Using VASP 6.6.1 at the SCAN level, the maximum atomic spin moments were computed for 6 crystals that contain cobalt, and the table below reports them. These calculations start from structures relaxed in a preceding step with LDA. The mean atomic mass listed here is derived from the formula, not computed by the workflow.

```
crystal	structure	max. spin moment of an atom (μB)	mean atomic mass (u)
ZnCo2Au	C2/m	1.863	95
Co2CuAg	Pmm2	1.879	72
Co2Pd	CdI2 type	1.920	75
CaHfCo5Ni5	Cmm2	1.736	67
CoCu	WC type	1.816	61
FeCoNi2B4	Pmm2	1.550	34
```

Across the table, crystals with a larger maximum atomic spin moment mostly have a higher mean atomic mass as well, although the link is not strict. The tendency does not hold for Co2CuAg and ZnCo2Au. Here the crystal with the larger maximum atomic spin moment is Co2CuAg (1.879 μB against 1.863 μB), but the mean atomic mass of Co2CuAg (72 u) is lower than that of ZnCo2Au (95 u). The largest maximum atomic spin moment in this set belongs to Co2Pd (1.920 μB), and the smallest maximum atomic spin moment belongs to FeCoNi2B4 (1.550 μB).